Table of elastic constant C44 and Poisson's ratio for crystals of space group P6_3/mmc

Listed here are the elastic constant C44 and Poisson's ratio of 14 crystals of space group P6_3/mmc. Each value was computed with PBEsol in VASP.

```
crystal  C44 (GPa)  Poisson's ratio
KNa2          2.70            0.282
HgP2          5.89            0.257
NaAuTe        6.39            0.333
Mg3In        10.27            0.355
YCuO2        13.37            0.374
SrMg2        16.76            0.235
RbLiS        18.11            0.220
CaAuSb       19.78            0.292
BaAuBi       22.17            0.273
Ti2RuC       37.51            0.343
Zr2RuC       61.59            0.310
Hf2RuC       71.66            0.298
Co2Mo       105.32            0.301
Ti3AlN2     145.21            0.213
```

The Poisson's ratio ranges from 0.213 for Ti3AlN2 to 0.374 for YCuO2. The elastic constant C44 and the Poisson's ratio show no clear relation here. Going down the group in Ti2RuC 0.343, Zr2RuC 0.310, Hf2RuC 0.298, the Poisson's ratio falls at each step.